For 11 crystals of space group R3 that contain oxygen, the table reports the Young's modulus, band gap and Debye temperature. These are calculated values: the unnamed code was used with r2SCAN throughout. Calculations of this kind do not show whether all of these crystals can be made, and some of them exist only on paper.

\begin{tabular}{lrrr}
\hline
crystal & Young's modulus (GPa) & band gap (eV) & elastic Debye temperature (K) \\
\hline
Al3GaO6 & 367 & 5.774 & 897 \\
ScAl3O6 & 323 & 5.746 & 892 \\
LuSc2AlO6 & 234 & 4.928 & 589 \\
MgSc2HfO6 & 220 & 5.133 & 574 \\
Sc3InO6 & 215 & 4.643 & 602 \\
HfTiNi2O6 & 213 & 2.444 & 521 \\
ScGaIn2O6 & 211 & 3.084 & 526 \\
LaSc2AlO6 & 189 & 4.784 & 560 \\
MgHf2ZnO6 & 175 & 5.146 & 429 \\
Gd3GaO6 & 151 & 4.261 & 378 \\
Mg2Zn3CdO6 & 107 & 1.750 & 404 \\
\hline
\end{tabular}

- The band gap ranges from 1.750 eV for Mg2Zn3CdO6 to 5.774 eV for Al3GaO6.
- There is a tendency, with some exceptions, for the band gap to be larger in crystals where the Young's modulus is higher.
- Sc3InO6 and MgHf2ZnO6 go against this tendency. The Young's modulus of Sc3InO6 (215 GPa) is higher than that of MgHf2ZnO6 (175 GPa), yet its band gap (4.643 eV) is smaller than the band gap of MgHf2ZnO6 (5.146 eV).
- Likewise, HfTiNi2O6 has a higher Young's modulus than LaSc2AlO6 (213 GPa and 189 GPa), yet the band gap of HfTiNi2O6 (2.444 eV) is smaller than the band gap of LaSc2AlO6 (4.784 eV).
- If the table is split into the 4 crystals that contain aluminium and the rest, the mean band gap is 5.308 eV for the first group and 3.780 eV for the second.